The data cover 18 crystals that contain aluminium. For each one the table gives the Poisson's ratio and elastic constant C33. We calculated them with PBEsol, using VASP.

| crystal | structure | Poisson's ratio | C33 (GPa) |
|---|---|---|---|
| AlAgS2 | I-42d | 0.370 | 89 |
| AlGaNiPd | P4mm | 0.360 | 201 |
| YAl2InN4 | P-42m | 0.342 | 219 |
| Mg2AlCuTe4 | I-42m | 0.341 | 63 |
| YAl2InN4 | I-4 | 0.336 | 165 |
| Ti3Al2Mo | P-3m1 | 0.294 | 275 |
| ZnAlSbTe | R3m | 0.281 | 97 |
| TiTaAl2 | P4/mmm | 0.280 | 208 |
| Al4Sb3As | P3m1 | 0.279 | 118 |
| AlGaO3 | R3c | 0.273 | 392 |
| Al4GaSb3P2 | R3m | 0.271 | 126 |
| ScAlO3 | P3m1 | 0.270 | 68 |
| AlGaB2N4 | P3m1 | 0.264 | 667 |
| Al3Ga3AsP5 | P3m1 | 0.264 | 177 |
| AlGa2InAs4 | I-42m | 0.263 | 101 |
| AlBSb2 | R3m | 0.256 | 163 |
| YAlGe | I4_1md | 0.253 | 168 |
| TiAlN2 | P4/mmm | 0.209 | 468 |

Knowing the elastic constant C33 of a crystal here does not help predict its Poisson's ratio. The elastic constant C33 is almost equal for YAl2InN4 (I-4) and AlBSb2, at 165 GPa and 163 GPa. The Poisson's ratio is not: 0.336 for YAl2InN4 (I-4), 0.256 for AlBSb2.